### Listing of defect formation energy, maximum shift of a host atom and outward shift of the neighbours for point defects in crystals that contain indium

The defect formation energy, maximum shift of a host atom and outward shift of the neighbours of 9 point defects in crystals that contain indium follow, all computed in SevenNet 0.13.0 with SevenNet-0.

| crystal | crystal structure | defect | defect formation energy (eV) | max. shift of a host atom (Å) | mean outward shift of neighbours (Å) |
|---|---|---|---|---|---|
| GaInSb2 | R3m | Ga vacancy, cell of 27 atoms | 1.16 | 0.32 | -0.201 |
| Ga3InN4 | P3m1 | N vacancy (site 1 of 4), cell of 31 atoms | 3.63 | 0.15 | -0.096 |
| Nb15In | Pm-3m | In-on-Nb antisite (site 3 of 4), cell of 32 atoms | 0.10 | 0.06 | 0.060 |
| In3Sb2As | P3m1 | In-on-As antisite, cell of 24 atoms | 0.98 | 0.10 | 0.095 |
| In2AsP | P-4m2 | In-on-As antisite, cell of 32 atoms | 1.49 | 0.12 | 0.109 |
| Al3InO6 | R3 | O vacancy (3-fold site), cell of 39 atoms | 6.43 | 0.45 | 0.194 |
| YScInN3 | Imm2 | Sc vacancy, cell of 29 atoms | 6.23 | 0.28 | 0.216 |
| AlInP2 | P-4m2 | In-on-P antisite, cell of 32 atoms | 2.22 | 0.33 | 0.223 |
| In2CdO4 | Imma | In vacancy (6-fold site), cell of 27 atoms | 7.82 | 0.33 | 0.252 |

- Crystals with a higher defect formation energy tend to have a larger outward shift of the neighbours as well.
- Compare the Ga vacancy in GaInSb2 with the In-on-Nb antisite in Nb15In: the defect formation energy of the Ga vacancy in GaInSb2 is higher at 1.16 eV (against 0.10 eV), but its outward shift of the neighbours of -0.201 Å is smaller than the 0.060 Å of the In-on-Nb antisite in Nb15In.
- Another case: the N vacancy in Ga3InN4 shows a higher defect formation energy than the In-on-As antisite in In3Sb2As does (3.63 eV and 0.98 eV), and still its outward shift of the neighbours, at -0.096 Å, is smaller than the 0.095 Å of the In-on-As antisite in In3Sb2As.
- At the top in outward shift of the neighbours stands the In vacancy in In2CdO4 with 0.252 Å, at the bottom the Ga vacancy in GaInSb2 with -0.201 Å.

The defects are neutral. Their energies refer to atoms exchanged with the pure elements.